Table of lattice parameter a, lattice parameter b, Young's modulus and longitudinal speed of sound for crystals of space group P2/m that contain platinum

This page collects calculated lattice parameter a, lattice parameter b, Young's modulus and longitudinal speed of sound for 12 crystals of space group P2/m that contain platinum. The calculations were carried out in SevenNet at the SevenNet-0 level.

```
crystal     a (Å)  b (Å)  Young's modulus (GPa)  longitudinal speed of sound (km/s)
Fe4Ni5Pt    6.217   2.56                  137.1                                4.99
Au2PdPt     4.970   2.87                   75.6                                3.41
Cu2AgPt     4.645   2.73                  117.3                                4.09
Fe2NiPt3    4.588   2.71                  139.2                                3.97
Cu5Pt3      4.574   2.72                  158.2                                4.33
Ni2PdPt     4.522   2.71                  169.6                                4.69
FeNiPtIr    4.490   2.69                  156.4                                4.56
FeNi2Pt     4.442   2.66                  152.9                                4.49
CoNi2Pt     4.418   2.63                  187.3                                5.13
Fe2Ni4CuPt  4.413   2.58                  190.3                                5.30
MnFeNiPt    4.402   2.61                  176.9                                4.69
MnNi2Pt     4.338   2.74                  143.7                                4.44
```

In general, the Young's modulus is lower where the lattice parameter a is larger. This does not hold for every pair. Ni2PdPt has a larger lattice parameter a than MnNi2Pt (4.522 Å against 4.338 Å), but a higher Young's modulus (169.6 GPa against 143.7 GPa). The lattice parameter a of Fe2Ni4CuPt, 4.413 Å, is close to that of MnNi2Pt, 4.338 Å. The Young's modulus, however, is 190.3 GPa for Fe2Ni4CuPt and 143.7 GPa for MnNi2Pt. These results do not indicate which of the crystals can be made. Some of them have so far existed only on paper.